# Point defects in crystals that contain arsenic, computed change in volume per atom and distance to the site's neighbours

The table lists the change in volume per atom and distance to the site's neighbours of 15 point defects in crystals that contain arsenic, calculated with GFN1-xTB in tblite.

\begin{tabular}{lrrrr}
\hline
crystal & crystal structure & defect & change in volume (\%) & mean distance to neighbours (Å) \\
\hline
Al5As3P2 & I-4m2 & Ge-doped, cell of 30 atoms & 1.18 & 2.61 \\
Al2GaInAsP3 & Cm & Mg-doped, cell of 48 atoms & 0.37 & 2.48 \\
Al2AsP & R3m & 14.3\% Sn & 2.31 & 2.54 \\
Ga2In3As4P & R3m & Pb-doped, cell of 30 atoms & 1.53 & 2.70 \\
GaAlAs2 & P3m1 & Be-doped, cell of 36 atoms & -1.57 & 2.34 \\
Al3Ga2As5 & R3m & In-doped, cell of 30 atoms & 0.23 & 2.65 \\
Al5GaAs2P4 & P3m1 & 20\% Zn & 2.37 & 2.55 \\
Ga2AsP & Cm & Sn-doped, +2\% biaxial strain in the (010) plane, cell of 32 atoms & 1.16 & 2.64 \\
Al5Ga2As7 & C2 & Zn-doped, cell of 28 atoms & 0.24 & 2.55 \\
GaAs & Cmc2\_1 & Te-doped, +1\% biaxial strain in the (10-10) plane, cell of 32 atoms & 2.41 & 2.74 \\
AlGa5As5P & P3m1 & 6.67\% Te & 2.58 & 2.71 \\
Ga4As3P & R3m & Ge-doped, −0.5\% biaxial strain in the (0001) plane, cell of 32 atoms & 0.59 & 2.54 \\
In4AsP3 & Pm & N-doped, cell of 32 atoms & -2.72 & 2.30 \\
AlGa2AsP2 & Imm2 & N-doped, cell of 30 atoms & -3.35 & 2.12 \\
In5As4P & R3m & Se-doped, cell of 30 atoms & 1.13 & 2.68 \\
\hline
\end{tabular}

N-doped AlGa2AsP2 sits at the bottom in distance to the site's neighbours with 2.12 Å. Te-doped GaAs sits at the top with 2.74 Å. A larger change in volume per atom mostly goes with a larger distance to the site's neighbours in this table. One case against the trend: for Al2AsP with 14.3% Sn the change in volume per atom is 2.31 % and the distance to the site's neighbours is 2.54 Å, for In-doped Al3Ga2As5 the change in volume per atom is 0.23 % and the distance to the site's neighbours is 2.65 Å. The larger change in volume per atom here comes with the smaller distance to the site's neighbours. Al5GaAs2P4 with 20% Zn and Se-doped In5As4P also go against the tendency. The change in volume per atom of Al5GaAs2P4 with 20% Zn is larger (2.37 % vs. 1.13 %), but its distance to the site's neighbours (2.55 Å) is smaller than that of Se-doped In5As4P (2.68 Å).